Results for point defects in crystals that contain vanadium: density of states near the Fermi level and maximum atomic spin moment

The density of states near the Fermi level and maximum atomic spin moment in the following table are calculated values. They were obtained with r2SCAN+rVV10 in VASP for 7 point defects in crystals that contain vanadium.

| crystal | crystal structure | defect | DOS within 0.4 eV of the Fermi level (states/eV per atom) | max. spin moment of an atom (μB) |
|---|---|---|---|---|
| VS2 | P6_3mc | Bi-doped, cell of 24 atoms | 0.5 | 1.301 |
| VPt3S8 | P-3m1 | Ta-doped, cell of 36 atoms | 0.4 | 1.366 |
| VWO4 | P-6m2 | F-doped, cell of 24 atoms | 0.2 | 0.806 |
| VReMo2Te8 | Pmm2 | 12.5% Br | 0.3 | 1.188 |
| VPtS4 | P-3m1 | Fe-doped, cell of 24 atoms | 0.5 | 1.934 |
| V2Mo2Te7Se | P3m1 | Te vacancy (site 6 of 7), cell of 35 atoms | 0.2 | 1.933 |
| VCrP2Se8 | C2 | Se vacancy (site 2 of 4), cell of 35 atoms | 0.2 | 3.240 |

Of all crystals in the table, the Se vacancy in VCrP2Se8 has the largest maximum atomic spin moment (3.240 μB), and F-doped VWO4 has the smallest maximum atomic spin moment (0.806 μB). No clear connection between the maximum atomic spin moment and the density of states near the Fermi level can be seen in this table. Fe-doped VPtS4 and the Te vacancy in V2Mo2Te7Se have nearly the same maximum atomic spin moment (1.934 μB and 1.933 μB), but their density of states near the Fermi level differs clearly: 0.5 states/eV per atom against 0.2 states/eV per atom.